# Calculated band gap and lattice parameter a for crystals of space group P3m1 that contain sulfur

Below you'll find band gap and lattice parameter a of 11 crystals of space group P3m1 that contain sulfur, as calculated with AM05 in SIESTA 5.4.2. The column for mean atomic mass doesn't depend on the calculations at all, only on the formula.

```
crystal,band gap (eV),mean atomic mass (u),a (Å)
Hg2TeS,0.0,140.21,4.44
Hg4Se3S,0.0,133.92,4.34
CdHgTeS,0.0,118.16,4.36
ZnCd2HgSe2S2,0.2,89.11,4.18
Cd2SeS,0.9,83.96,4.25
MgPbS2,1.2,73.91,4.16
ZnCd2SeS2,1.3,72.22,4.11
Zn2HgS3,0.8,71.25,3.94
CdZnS2,1.6,60.48,3.97
CdCuS2,0.0,60.02,3.84
Zn4SeS3,1.7,54.58,3.87
```

The largest lattice parameter a in the table belongs to Hg2TeS at 4.44 Å, and the smallest to CdCuS2 at 3.84 Å. In general, a higher mean atomic mass comes with a larger lattice parameter a in this table. An exception shows up with Hg4Se3S, whose mean atomic mass of 133.92 u is higher than that of CdHgTeS (118.16 u). Its lattice parameter a, 4.34 Å, is nonetheless smaller than the 4.36 Å of CdHgTeS. Splitting the table, the 5 crystals that contain mercury average 4.25 Å in lattice parameter a, and the others 4.03 Å.